### Calculated ionisation energy, band gap and electron affinity for films with (010) faces that contain nitrogen

The table lists ionisation energy, band gap and electron affinity for 13 films with (010) faces that contain nitrogen. I calculated every value with HSE06@PBE, running GPAW. For the geometries, I used structures relaxed with PBE.

| crystal | crystal structure | film | ionisation energy (eV) | band gap (eV) | electron affinity (eV) |
|---|---|---|---|---|---|
| AlBN2(010) | Cm | 4.0 Å | 5.70 | 2.5 | 3.238 |
| NaNO2(010) | Imm2 | 8.2 Å | 7.49 | 3.7 | 3.746 |
| YAl3N4(010) | Cm | 6.6 Å | 5.23 | 3.1 | 2.120 |
| GaInN2(010) | Pmc2_1 | 5.9 Å | 6.00 | 1.7 | 4.270 |
| InAlN2(010) | Pmc2_1 | 17.4 Å | 5.95 | 2.0 | 3.974 |
| Ga3InN4(010) | Cm | 5.0 Å | 6.25 | 1.8 | 4.417 |
| TaNO(010) | P2_1/c | 7.6 Å | 4.07 | 1.8 | 2.265 |
| AlGa2SbPN(010) | – | 7 Å, Sb at the surface | 5.56 | 2.2 | 3.388 |
| Ge2SiN4(010) | P2_1/m | 4.6 Å | 6.84 | 1.6 | 5.250 |
| Si2N2O(010) | Cmc2_1 | 11.1 Å | 7.52 | 4.5 | 2.989 |
| Ga2InN3(010) | Imm2 | 10.0 Å | 6.65 | 1.8 | 4.887 |
| ZnSiN2(010) | Pna2_1 | 9.5 Å | 7.10 | 3.8 | 3.283 |
| Al2InP2N(010) | – | 12 Å, N at the surface | 5.24 | 1.1 | 4.168 |

The largest band gap belongs to Si2N2O(010) (4.5 eV), while Al2InP2N(010) has the smallest (1.1 eV). Crystals with a larger electron affinity mostly have a smaller band gap, though not in every case. NaNO2(010) and TaNO(010) go the other way. The electron affinity is 3.746 eV for NaNO2(010) and 2.265 eV for TaNO(010), so larger for NaNO2(010), but the band gap of NaNO2(010) is larger, 3.7 eV against 1.8 eV. Ga2InN3(010) and Al2InP2N(010) are another exception: Ga2InN3(010) has the larger electron affinity (4.887 eV against 4.168 eV), yet its band gap is larger than that of Al2InP2N(010) (1.8 eV against 1.1 eV). On average, the band gap is 1.7 eV for the 5 crystals that contain indium and 2.9 eV for the others.